The table lists gap between filled and empty levels, change in volume per atom, distance to the site's neighbours and maximum atomic spin moment for 6 point defects in crystals that contain silicon, calculated at the LDA level with Quantum ESPRESSO.

| crystal | crystal structure | defect | gap between filled and empty levels (eV) | change in volume (%) | mean distance to neighbours (Å) | max. spin moment of an atom (μB) |
|---|---|---|---|---|---|---|
| In2Si2O7 | C2/m | 4.76% N | 0.31 | 0.6 | 1.663 | 0.45 |
| Si3Ge3N8 | Pm | C-doped, cell of 28 atoms | 0.31 | 1.0 | 1.837 | 0.38 |
| Si2CO6 | C2 | N-doped, cell of 36 atoms | 0.79 | 1.8 | 1.540 | 0.22 |
| Co4SiGe3 | R3 | 25% Fe, −1% biaxial strain in the (0001) plane | 0.00 | 0.2 | 2.570 | 0.41 |
| TiSi2O6 | C222 | 4.17% F | 0.41 | -10.4 | 1.752 | 0.26 |
| Zr2SiGeO8 | I-4 | V-doped, cell of 24 atoms | 0.17 | -3.2 | 2.089 | 0.80 |

Gap between filled and empty levels and maximum atomic spin moment tend to move in opposite directions across the table. Compared with Co4SiGe3 with 25% Fe, In2Si2O7 with 4.76% N has a larger gap between filled and empty levels, 0.31 eV against 0.00 eV, but a larger maximum atomic spin moment, 0.45 μB against 0.41 μB. The maximum atomic spin moment ranges from 0.22 μB for N-doped Si2CO6 to 0.80 μB for V-doped Zr2SiGeO8. The 3 crystals that contain germanium have a mean maximum atomic spin moment of 0.53 μB, against 0.31 μB for the rest.